In the table that follows, 17 crystals of space group Pm are listed together with their Debye temperature, Poisson's ratio and volume per atom. These values were not measured but calculated, with PET-OMAD-S in UPET.

| crystal | elastic Debye temperature (K) | Poisson's ratio | volume per atom (Å³) |
|---|---|---|---|
| HfTi2VSi8 | 565.92 | 0.22 | 14.141 |
| HfTi2TaSi8 | 507.79 | 0.23 | 14.556 |
| ZrHf2TiSi4 | 443.53 | 0.24 | 16.350 |
| Zr7HfC2N6 | 606.68 | 0.25 | 11.970 |
| Ge6Sn2TeSe7 | 230.42 | 0.26 | 23.677 |
| TiTaNbCN2 | 576.93 | 0.27 | 11.103 |
| Al3GaAs2P2 | 400.11 | 0.27 | 21.570 |
| Al2Ga2P3N | 472.92 | 0.28 | 17.773 |
| Ta3NbSe6 | 269.93 | 0.28 | 19.434 |
| Pb6Te2Se3S | 178.76 | 0.29 | 29.554 |
| GaIn3SbAs3 | 223.69 | 0.30 | 28.299 |
| Ga2In2AsN3 | 338.45 | 0.34 | 15.864 |
| TiPtSiGe | 314.62 | 0.34 | 15.692 |
| Cd10Te8SeS | 165.26 | 0.35 | 32.586 |
| TiPt3Si4 | 322.18 | 0.35 | 14.978 |
| Cu3PS4 | 316.32 | 0.36 | 17.047 |
| HfSiGeN4 | 430.71 | 0.36 | 12.919 |

In most cases, a crystal with a higher Debye temperature than another had a smaller volume per atom. One exception was Al2Ga2P3N: its Debye temperature was higher than that of TiPt3Si4 (472.92 K against 322.18 K), yet its volume per atom, 17.773 Å³, was larger than the 14.978 Å³ of TiPt3Si4.